This table covers 8 films that contain iron. For each crystal it gives density of states near the Fermi level and net spin moment per atom. The values come from r2SCAN+rVV10 calculations run in VASP 6.6.1. The structures used here come from a prior relaxation with PBE.

| crystal | crystal structure | film | DOS within 0.2 eV of the Fermi level (states/eV per atom) | net moment per atom (μB) |
|---|---|---|---|---|
| Fe2As(100) | P4/nmm | 5.5 Å | 0.49 | 1.809 |
| FeCoB2(010) | Amm2 | 5.7 Å | 0.56 | 0.708 |
| MnFeNi4Si2(110) | – | 8 Å, Fe at the surface | 0.64 | 1.066 |
| FeGe(001) | P2_13 | 9.3 Å | 0.64 | 1.092 |
| Fe3Co(110) | Fm-3m | 4.0 Å | 0.77 | 2.603 |
| Fe3Co2Ni(010) | Cmmm | 5.8 Å | 0.80 | 2.218 |
| Fe3Ni2(001) | C2/m | 16.5 Å | 0.80 | 1.981 |
| Fe4Co(001) | I4/mmm | 7.1 Å | 1.07 | 2.746 |

The largest net spin moment per atom in the table is that of Fe4Co(001), 2.746 μB. The smallest is that of FeCoB2(010), 0.708 μB. Crystals with a higher density of states near the Fermi level mostly have a larger net spin moment per atom as well. Compare MnFeNi4Si2(110) with Fe2As(100). The density of states near the Fermi level is 0.64 states/eV per atom for MnFeNi4Si2(110) and 0.49 states/eV per atom for Fe2As(100), so it is higher for MnFeNi4Si2(110). The net spin moment per atom is 1.066 μB for MnFeNi4Si2(110) and 1.809 μB for Fe2As(100), which is smaller for MnFeNi4Si2(110).